**Table of outward shift of the neighbours and defect formation energy for zinc vacancies**

For 10 zinc vacancies, we calculated the outward shift of the neighbours and defect formation energy with PET-OMat-S in UPET 0.3.1, and the results are listed in the table.

```
crystal      crystal structure                                      defect  mean outward shift of neighbours (Å)  defect formation energy (eV)
Ti2Zn                   I4/mmm                Zn vacancy, cell of 26 atoms                                 -0.01                         1.695
CaZn2P2                  P-3m1                Zn vacancy, cell of 29 atoms                                  0.02                         1.939
ZnNi                    P4/mmm                Zn vacancy, cell of 31 atoms                                 -0.04                         1.983
Zn2Cd2Te3Se               Pmm2                Zn vacancy, cell of 31 atoms                                 -0.15                         2.186
MgZn4Te5                   R3m  Zn vacancy (site 3 of 4), cell of 29 atoms                                 -0.09                         2.220
Zn2Cd3TeS4               I-4m2                Zn vacancy, cell of 29 atoms                                  0.06                         3.071
Zn5CdSe3S3                P3m1  Zn vacancy (site 3 of 5), cell of 35 atoms                                  0.09                         3.607
MgZn2S3                    R3m  Zn vacancy (site 1 of 4), cell of 35 atoms                                  0.01                         3.982
Mg2Zn5O7                   R3m  Zn vacancy (site 3 of 5), cell of 41 atoms                                  0.24                         5.247
MgZn3O4                    R3m  Zn vacancy (site 3 of 3), cell of 31 atoms                                  0.19                         5.403
```

Of all the crystals listed, the Zn vacancy in MgZn3O4 has the highest defect formation energy (5.403 eV) and the Zn vacancy in Ti2Zn the lowest (1.695 eV). In most cases, going to a crystal with a higher defect formation energy also brings a larger outward shift of the neighbours. The tendency does not hold everywhere. Take the Zn vacancy in Zn2Cd2Te3Se and the Zn vacancy in Ti2Zn: the Zn vacancy in Zn2Cd2Te3Se has the higher defect formation energy, 2.186 eV against 1.695 eV, but its outward shift of the neighbours of -0.15 Å is smaller than the -0.01 Å of the Zn vacancy in Ti2Zn.

The defect energies assume neutral defects and atoms exchanged with the pure elements.